The distance to the site's neighbours, change in volume per atom and density of states near the Fermi level shown here for 11 point defects in crystals that contain strontium were not measured but calculated, with PBEsol as implemented in VASP 6.6.1.

```
crystal    crystal structure                                         defect  mean distance to neighbours (Å)  change in volume (%)  DOS within 0.4 eV of the Fermi level (states/eV per atom)
SrAl2Ga2                C2/m                                         25% La                           3.4095                 -1.09                                                      0.307
SrPd5                 P6/mmm                                         25% La                           3.3117                 -0.21                                                      0.811
SrIr2               I4_1/amd  25% La, −1% biaxial strain in the (001) plane                           3.1904                  0.04                                                      0.843
SrInCdSb2               P3m1                                       16.7% Sn                           2.9007                 -0.54                                                      0.273
Sr2TiNbO6               I4/m                     Ba-doped, cell of 30 atoms                           2.8274                  1.06                                                      0.209
Sr2N                    R-3m                                        8.33% B                           2.7519                  1.93                                                      0.454
SrCuSb              P6_3/mmc                     Sn-doped, cell of 24 atoms                           2.5634                  0.55                                                      0.184
BaSrSi4                 P2/m                     Al-doped, cell of 24 atoms                           2.4419                  0.63                                                      0.333
SrNiAgAs2              I-4m2   25% P, +2% biaxial strain in the (001) plane                           2.3814                 -2.27                                                      0.360
SrLaCuO4                I4mm                                          25% N                           2.1501                  0.31                                                      0.458
SrHfB2C2               P-3m1                      N-doped, cell of 24 atoms                           1.7307                 -0.06                                                      0.229
```

The distance to the site's neighbours ranged from 1.7307 Å for N-doped SrHfB2C2 to 3.4095 Å for SrAl2Ga2 with 25% La. Within this set of crystals, the density of states near the Fermi level and the distance to the site's neighbours showed no clear connection.